We calculated the electron–phonon coupling constant, density and lattice parameter c of 9 crystals of space group P-4m2 that contain tungsten with PBEsol. The runs were done in the unnamed plane-wave code. The table below collects the results.

```
crystal,electron–phonon coupling λ,density (g/cm³),c (Å)
NbAl2W5,0.26,14.33,4.9553
Al2WMo5,0.31,9.97,4.9470
TaAl2W5,0.27,15.50,4.9749
Al2W5Mo,0.39,14.65,4.9268
TiAl2W5,0.49,13.93,4.8995
TiWC2,0.58,8.36,4.6953
TaW7,0.23,18.87,5.0561
W7Mo,0.27,18.07,5.0160
TiW7,0.48,17.45,4.9960
```

We observe an inverse trend between the lattice parameter c and the electron–phonon coupling constant. Exceptions may occur. The trend does not hold for TiW7 and NbAl2W5. TiW7 has a lattice parameter c of 4.9960 Å, which is larger than the 4.9553 Å of NbAl2W5. Its electron–phonon coupling constant of 0.48 is still larger than the 0.26 of NbAl2W5. The electron–phonon coupling constant reaches its maximum of 0.58 for TiWC2. Its minimum, 0.23, belongs to TaW7.